## Lattice parameter a and formation energy across crystals of space group R-3m that contain tellurium

The numbers in this table are calculated, not measured: lattice parameter a and formation energy for 16 crystals of space group R-3m that contain tellurium, from r2SCAN runs in GPAW.

```
crystal,a (Å),formation energy (eV/atom)
Rb4TeS,5.775,-1.2018
Pb2TeSe,4.488,-0.5801
Pb2TeS,4.416,-0.5710
MgZnTe2,4.123,-0.5696
In2TeS,4.194,-0.4378
Zn2TeSe,3.878,-0.3544
ZnPbTe2,4.289,-0.3301
ZnCdTe2,4.156,-0.2993
Ga2TeS,3.922,-0.2965
Rh3Pb2Te2,5.853,-0.2591
HgPbTe2,4.476,-0.2569
ZnSnTe2,4.255,-0.2283
AgBiTe2,4.403,-0.1791
HgZnTe2,4.166,-0.1437
Ag4TeS,4.503,-0.0456
Bi2Te3,4.431,0.0423
```

There is no obvious pattern linking formation energy to lattice parameter a among these crystals. For Pb2TeSe and Bi2Te3 the lattice parameter a is close, 4.488 Å against 4.431 Å. The formation energy is not: -0.5801 eV/atom against 0.0423 eV/atom. Of all crystals in the table, Rh3Pb2Te2 has the largest lattice parameter a (5.853 Å) and Zn2TeSe the smallest lattice parameter a (3.878 Å). On average, the lattice parameter a is 4.144 Å for the 6 crystals that contain zinc and 4.646 Å for the others.